**Debye temperature and density across crystals that contain manganese**

For 11 crystals that contain manganese, I ran MACE-MPA-0 calculations in MACE and collected the Debye temperature and density in the table below. Not all of these crystals are necessarily possible to make, and calculations like these cannot decide that. Some exist only on paper.

```
crystal      structure  elastic Debye temperature (K)  density (g/cm³)
Mn3Cu3Sn2         Amm2                          290.9             8.26
CaMnPBr         P4/mmm                          331.1             3.65
MnFePdSi         F-43m                          354.4             8.04
MnCoIrSi         F-43m                          360.4            11.10
MnFeNiPt          P4mm                          374.2            11.22
Mn6Hg2CN        P4/mmm                          387.6             9.76
MnFeNi3Pd3        P2/m                          395.4             9.49
YMn6Ge5Sn        P-6m2                          425.3             7.54
NdMn6Si3Ge3       P3m1                          466.6             6.91
Mn2FeCo           Pmm2                          511.4             8.81
TiMnN            I-4m2                          550.6             5.68
```

Of all entries, MnFeNiPt has the highest density (11.22 g/cm³), while the density of CaMnPBr is lowest (3.65 g/cm³). In this table the density and the Debye temperature show no clear relation.